Calculated values of defect formation energy and density of states near the Fermi level for 14 point defects in crystals that contain niobium are collected in the table. The calculations used PBE in GPAW 26.7.0.

| crystal | crystal structure | defect | defect formation energy (eV) | DOS within 0.4 eV of the Fermi level (states/eV per atom) |
|---|---|---|---|---|
| Nb2VCN2 | I4/mmm | V vacancy, cell of 29 atoms | 1.587 | 0.40 |
| Hf3Ti2NbN6 | Amm2 | Hf vacancy (site 1 of 3), cell of 23 atoms | 3.896 | 0.33 |
| NbSi2 | P6_222 | Nb vacancy, cell of 26 atoms | 3.904 | 0.33 |
| NbSi5C6 | P3m1 | Si vacancy (site 5 of 5), cell of 47 atoms | 5.279 | 0.18 |
| Zr3NbC4 | R-3m | Zr vacancy (site 1 of 2), cell of 31 atoms | 8.038 | 0.28 |
| NbWB4 | P-6m2 | B vacancy (site 5 of 6), cell of 47 atoms | −0.218 | 0.21 |
| Nb4CoP | P4/mcc | P vacancy, cell of 23 atoms | 3.123 | 1.02 |
| TaNb3C4 | P-6m2 | Ta-on-Nb antisite (site 2 of 2), cell of 32 atoms | 0.013 | 0.40 |
| TiNbGe4 | Amm2 | C interstitial, cell of 31 atoms | 2.601 | 0.51 |
| ZrNbC2 | R-3m | Nb-on-Zr antisite, cell of 28 atoms | 0.794 | 0.32 |
| Nb3Pb | Pm-3n | Pb-on-Nb antisite, cell of 32 atoms | 1.194 | 0.84 |
| NbW2 | I4/mmm | W-on-Nb antisite, cell of 27 atoms | −0.129 | 0.42 |
| NbMoN2 | P3m1 | Mo vacancy (site 1 of 2), cell of 31 atoms | 2.318 | 0.38 |
| NbAlRu2 | P4/mmm | Ru-on-Nb antisite, cell of 32 atoms | 1.359 | 0.40 |

Across the table, the density of states near the Fermi level and the defect formation energy vary without a clear connection. Of the crystals in the table, the P vacancy in Nb4CoP has the highest density of states near the Fermi level, 1.02 states/eV per atom, and the Si vacancy in NbSi5C6 the lowest density of states near the Fermi level, 0.18 states/eV per atom. Neutral defects only: the energies assume that atoms are exchanged with the pure elements.